Table of minimum direct gaps for crystals that contain tantalum

We calculated the minimum direct gaps of 9 crystals that contain tantalum. The method was PBEsol, and the program was Quantum ESPRESSO. The results are in the table. Before these calculations, the structures were relaxed with LDA. The mean atomic mass in the table followed directly from each formula.

```
crystal           mean atomic mass (u)  minimum direct gap (eV)
Ta2O5 (Pbam)                     63.13                      3.0
TaNbB2O8 (I-4m2)                 35.29                      3.2
Li2TaSbO6 (R3)                   41.26                      3.7
TaNO (P2_1/c)                    70.32                      2.1
Li2TaVO6 (R3)                    34.18                      2.5
NaTaSeS (P-6m2)                  78.74                      1.0
TaNbN2 (Imm2)                    75.47                      0.7
K2TaNbO6 (Fm-3m)                 44.80                      1.8
Li2TaNbO6 (R3)                   38.37                      3.6
```

A higher mean atomic mass generally went with a smaller minimum direct gap. This was a tendency, not a strict rule. Li2TaSbO6 went against this. Its mean atomic mass was higher than that of Li2TaVO6 (41.26 u against 34.18 u). Yet its minimum direct gap was larger: 3.7 eV against 2.5 eV. Of all the crystals, Li2TaSbO6 reached the largest minimum direct gap: 3.7 eV. TaNbN2 had the smallest minimum direct gap: 0.7 eV.